Crystals of space group Immm: calculated band gaps

The table below lists the band gaps of 8 crystals of space group Immm, calculated with LDA (VWN) in FLEUR. The crystal structures had previously been relaxed with PBEsol. The mean atomic mass was obtained from the formula and not from the calculations.

| crystal | band gap (eV) | mean atomic mass (u) |
|---|---|---|
| Ag2PtH2 | 0.0 | 83 |
| Hf2TiNb2N5 | 0.0 | 66 |
| CoPt2Si6 | 0.0 | 69 |
| MnNi5PtRu | 0.0 | 81 |
| Sc2AlN3 | 0.4 | 26 |
| Sc2GaN3 | 0.7 | 34 |
| Sc2InN3 | 1.0 | 41 |
| HfGe3O8 | 1.6 | 44 |

Descending the group, the band gap grows steadily (Sc2AlN3 0.4 eV, Sc2GaN3 0.7 eV, Sc2InN3 1.0 eV). For most of the crystals, a larger band gap goes together with a lower mean atomic mass.

One departure from the trend involves HfGe3O8 and Sc2AlN3: HfGe3O8 has the larger band gap of the two (1.6 eV versus 0.4 eV) but the higher mean atomic mass (44 u versus 26 u). For the 3 crystals that contain platinum, the mean band gap amounts to 0.0 eV. The remaining crystals average 0.7 eV.